**Crystals of space group P31m that contain nitrogen: calculated Poisson's ratio and lattice parameter c**

The table below lists the Poisson's ratio and lattice parameter c of 14 crystals of space group P31m that contain nitrogen, calculated with PBEsol in VASP.

```
crystal       Poisson's ratio  c (Å)
AlB5N6                  0.181   4.30
Sc5AlN6                 0.320   4.45
AlGa2B3N6               0.261   4.75
Al5BN6                  0.248   4.83
Sc3Al2InN6              0.334   5.16
Al2InSi3C3N3            0.233   5.17
Al6PN5                  0.264   5.17
Al2Ga3InN6              0.268   5.20
AlIn2Si3C3N3            0.246   5.32
AlGa3In2N6              0.285   5.33
Ga6AsN5                 0.263   5.39
Al5GaP2N4               0.274   5.46
Ga3B3As5N               0.217   5.89
Ga6As5N                 0.258   6.33
```

Across these crystals, Poisson's ratio shows no clear dependence on lattice parameter c. The highest Poisson's ratio in the table belongs to Sc3Al2InN6 (0.334), the lowest to AlB5N6 (0.181). The 4 crystals that contain boron have a mean Poisson's ratio of 0.227. The others average 0.275.